Films with (010) faces compared by ionisation energy, electron affinity and minimum direct gap

For 12 films with (010) faces the table gives ionisation energy, electron affinity and minimum direct gap, each value calculated at the HSE06@PBE level with GPAW 26.7.0. The geometries used here come from an earlier relaxation with LDA.

| crystal | crystal structure | film | ionisation energy (eV) | electron affinity (eV) | minimum direct gap (eV) |
|---|---|---|---|---|---|
| MgZn2S3(010) | Cm | 17.2 Å | 6.746 | 2.9 | 3.858 |
| Ga3AlAs4(010) | Cm | 9.9 Å | 5.561 | 3.6 | 2.203 |
| La2S3(010) | Pnma | 6.1 Å | 5.489 | 2.5 | 3.071 |
| GaAl3As4(010) | Cm | 8.0 Å | 5.819 | 3.5 | 2.359 |
| HfO2(010) | P2_1/c | 10.3 Å | 4.740 | 1.5 | 3.228 |
| ZrHfO4(010) | Pc | 10.0 Å | 8.232 | 2.9 | 5.402 |
| NbAlO4(010) | Cmmm | 6.5 Å | 8.285 | 3.4 | 4.930 |
| Al2In2As3P(010) | Cm | 4.1 Å | 5.848 | 3.4 | 2.648 |
| SnSiO4(010) | Cmmm | 12.8 Å | 8.569 | 5.1 | 3.545 |
| K2PtS2(010) | Immm | 13.7 Å | 4.770 | 3.1 | 2.318 |
| GaAlAs2(010) | Cm | 17.9 Å | 5.455 | 3.6 | 2.091 |
| CsPbBr3(010) | Pnma | 4.5 Å | 6.410 | 2.4 | 4.056 |

If you run down the column, SnSiO4(010) has the highest ionisation energy at 8.569 eV, and HfO2(010) has the lowest at 4.740 eV. Looking across the table, a larger minimum direct gap tends to come with a higher ionisation energy. An exception is HfO2(010): its minimum direct gap is larger than that of Ga3AlAs4(010) (3.228 eV against 2.203 eV), yet its ionisation energy is lower (4.740 eV against 5.561 eV). Another exception shows up when you put La2S3(010) next to GaAl3As4(010). The minimum direct gap of La2S3(010) is larger, 3.071 eV to 2.359 eV, while its ionisation energy is lower, 5.489 eV to 5.819 eV. The 4 crystals that contain oxygen have a mean ionisation energy of 7.457 eV, while the others average 5.762 eV.